Crystals of space group I4_1/amd: calculated Young's modulus, Debye temperature and density

For 16 crystals of space group I4_1/amd, the Young's modulus, Debye temperature and density given below were computed with the unnamed plane-wave code at the PBEsol level.

| crystal | Young's modulus (GPa) | elastic Debye temperature (K) | density (g/cm³) |
|---|---|---|---|
| GaCuTe2 | 85 | 250.96 | 7.37 |
| HfSiS4 | 117 | 384.57 | 4.53 |
| IrO2 | 212 | 404.83 | 10.34 |
| HfCdN2 | 234 | 418.97 | 10.57 |
| ThSiO4 | 161 | 420.75 | 6.72 |
| CaCr2O4 | 119 | 471.58 | 4.55 |
| CaHfN2 | 229 | 472.26 | 8.11 |
| TaAlO4 | 262 | 565.82 | 7.12 |
| WB | 545 | 566.07 | 15.76 |
| MgCr2O4 | 163 | 566.11 | 4.49 |
| ZrGeO4 | 223 | 581.43 | 5.37 |
| NbO2 | 265 | 610.79 | 5.94 |
| HfNbC2 | 506 | 647.31 | 10.60 |
| HfTiC2 | 441 | 651.20 | 9.35 |
| MoB2 | 448 | 779.72 | 7.59 |
| MnB | 443 | 849.24 | 6.82 |

Among the crystals considered, WB has the highest Young's modulus (545 GPa), while GaCuTe2 has the lowest (85 GPa). In general, the Debye temperature is higher where the Young's modulus is higher, although the relation is not strict. This tendency is not without exceptions. Although HfCdN2 has the higher Young's modulus (234 GPa against 163 GPa for MgCr2O4), its Debye temperature of 418.97 K is lower than that of MgCr2O4, 566.11 K. The 3 crystals that contain boron have a mean Young's modulus of 479 GPa, compared with 232 GPa for the remaining entries.